Calculated maximum atomic spin moment, Fermi velocity, density of states near the Fermi level and degree of spin polarisation near the Fermi level of crystals of space group P4mm that contain copper

What follows is a set of 7 crystals of space group P4mm that contain copper, with the maximum atomic spin moment, Fermi velocity, density of states near the Fermi level and degree of spin polarisation near the Fermi level of each worked out by calculation with r2SCAN in VASP 6.6.1. The structures used here come from an earlier relaxation with PBE, a different method from the one used for the values. Not all of these crystals have necessarily been made, and calculations like these cannot show whether they can be. Some exist only in theory.

```
crystal   max. spin moment of an atom (μB)  mean Fermi velocity (×10⁵ m/s)  DOS within 0.2 eV of the Fermi level (states/eV per atom)  degree of spin polarisation (%)
TiCoNiCu                             1.261                            3.79                                                        0.4                              2.5
TiCoCuPt                             1.346                            4.10                                                        0.3                              3.6
AlInCoCu                             0.869                            7.17                                                        0.3                             13.6
TiCoCuPd                             1.287                            3.94                                                        0.3                             14.8
MnAlInCu                             3.286                            5.80                                                        0.4                             37.0
AlCoCuPt                             1.399                            3.56                                                        0.6                             39.1
TiCoCuRu                             1.541                            2.44                                                        0.9                             59.7
```

The degree of spin polarisation near the Fermi level and the maximum atomic spin moment move together for most of these crystals, a higher degree of spin polarisation near the Fermi level generally coming with a larger maximum atomic spin moment. One pair that breaks the pattern is AlInCoCu and TiCoNiCu. Although AlInCoCu has a higher degree of spin polarisation near the Fermi level (13.6 %, compared with 2.5 % for TiCoNiCu), its maximum atomic spin moment is smaller (0.869 μB, compared with 1.261 μB). Of all the crystals here, MnAlInCu has the largest maximum atomic spin moment, at 3.286 μB, and AlInCoCu the smallest maximum atomic spin moment, at 0.869 μB.